Calculated density of states near the Fermi level and work function for films with (110) faces that contain nitrogen

For 8 films with (110) faces that contain nitrogen I calculated the density of states near the Fermi level and work function with PBEsol, using SIESTA 5.4.2, and collected the results below. All structures come from an earlier relaxation with PBE.

```
crystal,crystal structure,film,DOS within 0.2 eV of the Fermi level (states/eV per atom),work function (eV)
ZrTiN2(110),P4/mmm,4.4 Å,0.45,1.97
HfTi2N3(110),I4/mmm,4.4 Å,0.38,2.31
HfTiN2(110),P4/mmm,11.1 Å,0.39,2.43
ZrN(110),rock salt,6.5 Å,0.46,2.54
Ti3NbN4(110),P4/mmm,4.3 Å,0.58,2.68
HfTi2CN2(110),I4/mmm,8.9 Å,0.30,3.02
HfTiCN(110),P4/mmm,6.7 Å,0.31,3.02
TiN(110),rock salt,4.5 Å,0.53,3.16
```

- Within this table, knowing the work function doesn't help much in guessing the density of states near the Fermi level.
- Mean density of states near the Fermi level: 0.34 states/eV per atom for the 4 crystals that contain hafnium, 0.51 states/eV per atom for all others.
- Of all the crystals here, HfTi2CN2(110) has the lowest density of states near the Fermi level, 0.30 states/eV per atom, and Ti3NbN4(110) the highest, 0.58 states/eV per atom.